# Crystals that contain sodium: maximum zone-centre phonon frequency without LO shift and elastic constant C13

For 11 crystals that contain sodium we list here the maximum zone-centre phonon frequency without LO shift and elastic constant C13, which were obtained from calculations with MACE-MPA-0, carried out in MACE 0.3.16.

| crystal | max. phonon at Γ, no LO shift (cm⁻¹) | C13 (GPa) |
|---|---|---|
| NaYBiI (P4/mmm) | 142.67 | 15.2 |
| NaAu3Se2 (P-3m1) | 229.63 | 12.9 |
| Na2Li4InSb (R-3m) | 278.96 | 11.9 |
| NaLaSO (P4/nmm) | 483.88 | 36.8 |
| KNa2AuO2 (I4mm) | 492.14 | 29.6 |
| NaAg7O4 (R-3m) | 492.58 | 52.5 |
| Na2SnPbO4 (P-6m2) | 565.29 | 19.3 |
| NaLaRu2O6 (P4/mmm) | 722.45 | 141.2 |
| NaLaSn2O6 (P4/mmm) | 732.41 | 99.5 |
| NaLi7O4 (R-3m) | 792.50 | 17.1 |
| Na2TaNbO6 (P4/m) | 880.11 | 64.8 |

The highest maximum zone-centre phonon frequency without LO shift in the table belongs to Na2TaNbO6 and the lowest to NaYBiI, the two values being 880.11 cm⁻¹ and 142.67 cm⁻¹. The elastic constant C13 broadly follows the maximum zone-centre phonon frequency without LO shift, so that crystals whose maximum zone-centre phonon frequency without LO shift is higher tend to have an elastic constant C13 that is higher too.

Compare NaLi7O4 and NaAg7O4. Although the maximum zone-centre phonon frequency without LO shift of NaLi7O4 is higher (792.50 cm⁻¹ against 492.58 cm⁻¹), its elastic constant C13 (17.1 GPa) is lower than the 52.5 GPa of NaAg7O4. Na2Li4InSb and NaYBiI form another such case. The maximum zone-centre phonon frequency without LO shift of Na2Li4InSb (278.96 cm⁻¹) is higher than that of NaYBiI (142.67 cm⁻¹), and still the elastic constant C13 of Na2Li4InSb is lower, at 11.9 GPa compared with 15.2 GPa. A mean maximum zone-centre phonon frequency without LO shift of 645.17 cm⁻¹ is found for the 8 crystals that contain oxygen, and of 217.09 cm⁻¹ for the rest. A calculation of this kind cannot decide whether a crystal can be made, and some of the crystals here exist only on paper.